I used VASP with PBEsol to calculate the gap between filled and empty levels and maximum shift of a host atom for 8 hydrogen interstitials in crystals that contain fluorine. The table gives the values I obtained.

```json
[
  {"crystal": "NiF2", "crystal structure": "rutile", "defect": "H interstitial, cell of 25 atoms", "gap between filled and empty levels (eV)": 0.0, "max. shift of a host atom (Å)": 0.510},
  {"crystal": "NaF", "crystal structure": "rock salt", "defect": "H interstitial, cell of 33 atoms", "gap between filled and empty levels (eV)": 2.2, "max. shift of a host atom (Å)": 0.099},
  {"crystal": "AlF3", "crystal structure": "ReO3 type", "defect": "H interstitial, cell of 33 atoms", "gap between filled and empty levels (eV)": 4.1, "max. shift of a host atom (Å)": 0.013},
  {"crystal": "ScF3", "crystal structure": "ReO3 type", "defect": "H interstitial, cell of 33 atoms", "gap between filled and empty levels (eV)": 4.0, "max. shift of a host atom (Å)": 0.010},
  {"crystal": "CaF2", "crystal structure": "I4/mmm", "defect": "H interstitial, +1.5% biaxial strain in the (001) plane, cell of 25 atoms", "gap between filled and empty levels (eV)": 2.9, "max. shift of a host atom (Å)": 0.024},
  {"crystal": "SrF2", "crystal structure": "fluorite", "defect": "H interstitial, cell of 25 atoms", "gap between filled and empty levels (eV)": 3.0, "max. shift of a host atom (Å)": 0.016},
  {"crystal": "CrF3", "crystal structure": "R-3c", "defect": "H interstitial, cell of 33 atoms", "gap between filled and empty levels (eV)": 0.0, "max. shift of a host atom (Å)": 0.280},
  {"crystal": "VF2", "crystal structure": "rutile", "defect": "H interstitial, +0.5% biaxial strain in the (001) plane, cell of 25 atoms", "gap between filled and empty levels (eV)": 0.5, "max. shift of a host atom (Å)": 0.359}
]
```

The maximum shift of a host atom ranges from 0.010 Å for the H interstitial in ScF3 to 0.510 Å for the H interstitial in NiF2. As far as I can see, the gap between filled and empty levels tends to be smaller where the maximum shift of a host atom is larger, with some exceptions. For the H interstitial in AlF3 and the H interstitial in ScF3, the relation is reversed. The maximum shift of a host atom of the H interstitial in AlF3 is larger (0.013 Å against 0.010 Å), but its gap between filled and empty levels is larger (4.1 eV against 4.0 eV).